# Crystals of space group Pnma that contain oxygen: density and volume per atom

For 8 crystals of space group Pnma that contain oxygen, the density and volume per atom were calculated with MACE-MPA-0 using MACE 0.3.16. The results are given in the table. Unlike the other columns, the mean atomic mass was derived from the formula.

| crystal | density (g/cm³) | volume per atom (Å³) | mean atomic mass (u) |
|---|---|---|---|
| FeHO2 | 4.037 | 9.137 | 22.2 |
| CaSiO3 | 4.115 | 9.374 | 23.2 |
| MnO2 | 4.492 | 10.713 | 29.0 |
| SrMgO2 | 4.180 | 14.294 | 36.0 |
| SrZrO3 | 5.245 | 14.364 | 45.4 |
| SrRuO3 | 6.266 | 12.544 | 47.3 |
| Ag3PO4 | 5.878 | 14.781 | 52.3 |
| CaHfO3 | 6.848 | 12.927 | 53.3 |

In general, the density is higher where the mean atomic mass is higher. One deviation concerns SrMgO2 and MnO2: with 36.0 u against 29.0 u, SrMgO2 has the higher mean atomic mass, yet its density, 4.180 g/cm³, is lower than the 4.492 g/cm³ of MnO2. The volume per atom is 14.294 Å³ for SrMgO2 and 10.713 Å³ for MnO2. This difference outweighs the higher mean atomic mass of SrMgO2, which is therefore the less dense of the two. The density ranges from 4.037 g/cm³ for FeHO2 to 6.848 g/cm³ for CaHfO3.